The table lists the Poisson's ratio and transverse speed of sound of 6 crystals of the NiAs type that contain tin, calculated with PBEsol in VASP 6.6.1.

```
crystal  Poisson's ratio  transverse speed of sound (km/s)
CuSn              0.3119                             2.186
SiSn              0.3387                             2.132
PtSn              0.3538                             1.915
AuSn              0.3811                             1.417
GeSn              0.3842                             1.410
InSn              0.4067                             1.163
```

The highest transverse speed of sound in the table belongs to CuSn (2.186 km/s), the lowest to InSn (1.163 km/s). Ranking the crystals by Poisson's ratio gives the reverse sequence of ranking them by transverse speed of sound.